**Calculated mean nearest-neighbour distance and formation energy for crystals of space group Pmn2_1 that contain arsenic**

In this section we look at 9 crystals of space group Pmn2_1 that contain arsenic, whose mean nearest-neighbour distance and formation energy were calculated with PBE in VASP and are given in the table below. The mean atomic mass in the table is not a result of the calculations but follows directly from the formula.

| crystal | mean nearest-neighbour distance (Å) | formation energy (eV/atom) | mean atomic mass (u) |
|---|---|---|---|
| Li3AsO4 | 1.817 | -1.9462 | 20.0 |
| Cu3AsS4 | 2.287 | -0.2017 | 49.2 |
| Al3Ga3As4P2 | 2.438 | -0.4396 | 54.3 |
| GaInAsP | 2.456 | -0.2938 | 72.6 |
| AlNiPtAs | 2.464 | -0.5012 | 88.9 |
| AlCuPtAs | 2.478 | -0.3335 | 90.1 |
| InAuAsCl | 2.508 | -0.1799 | 105.5 |
| AlPtIrAs | 2.533 | -0.5314 | 122.3 |
| Tl2Ag2AsCl | 2.688 | -0.2249 | 122.5 |

The mean nearest-neighbour distance ranges from 1.817 Å for Li3AsO4 up to 2.688 Å for Tl2Ag2AsCl. For every crystal in the table, its place in the ranking by mean atomic mass matches its place in the ranking by mean nearest-neighbour distance.